# Table of band gaps for crystals that contain indium

For 12 crystals that contain indium we computed the band gaps with SCAN in VASP, and the results are collected in the table. Before these calculations, the structures had already been relaxed with PBEsol. Unlike the other columns, the mean atomic mass needs no calculation. It follows from the formula.

| crystal | structure | band gap (eV) | mean atomic mass (u) |
|---|---|---|---|
| AlInP2 | Pmn2_1 | 1.861 | 50.9 |
| ScAlGaInO6 | Cm | 3.437 | 35.2 |
| CaInTlN2 | Cm | 0.570 | 77.5 |
| In3SbTe5Se | Cm | 0.000 | 118.3 |
| Al2Ga2InP5 | R3m | 1.523 | 46.3 |
| Sc2In | P6_3/mmc | 0.000 | 68.2 |
| Sc2GaIn2N5 | R3m | 2.180 | 45.9 |
| GaIn3Sb3As | Pmm2 | 0.000 | 106.8 |
| ScGaInN3 | P3m1 | 2.060 | 45.3 |
| Al4InSb5 | Cm | 1.238 | 83.2 |
| InCuSe2 | P3m1 | 0.000 | 84.1 |
| YScIn2N4 | Cmmm | 0.434 | 52.4 |

The mean band gap is 2.015 eV among the 4 crystals that contain aluminium and 0.655 eV among the rest. Crystals with a higher mean atomic mass tend to have a smaller band gap, though this is not a strict rule. Compare Al4InSb5 with Sc2In. Although Al4InSb5 has a higher mean atomic mass (83.2 u versus 68.2 u), its band gap is larger (1.238 eV versus 0.000 eV).